Listed here are 9 crystals of space group P-6m2 that contain sulfur with their lattice parameter a and shear modulus, all calculated at the LDA level using SIESTA.

| crystal | a (Å) | shear modulus (GPa) |
|---|---|---|
| LiScS2 | 4.3041 | 16 |
| In2SeS | 3.9300 | 18 |
| Al2SeS | 3.6233 | 21 |
| WMoTe2S2 | 3.3038 | 41 |
| ZrWS4 | 3.2992 | 27 |
| HfMoS4 | 3.2852 | 29 |
| TaMoS4 | 3.1991 | 42 |
| TaWS4 | 3.1983 | 45 |
| TiMoS4 | 3.1915 | 35 |

Crystals with a higher shear modulus tend to have a smaller lattice parameter a. Not every pair fits. WMoTe2S2 has a shear modulus of 41 GPa and HfMoS4 one of 29 GPa, yet the lattice parameter a of WMoTe2S2 (3.3038 Å) is larger than that of HfMoS4 (3.2852 Å). A second case of this kind involves TaMoS4 and TiMoS4: with a shear modulus of 42 GPa against 35 GPa, TaMoS4 has the higher shear modulus of the two, but a lattice parameter a of 3.1991 Å, which is larger than the 3.1915 Å found for TiMoS4. TaWS4 has the highest shear modulus in the table (45 GPa), and LiScS2 the lowest shear modulus (16 GPa).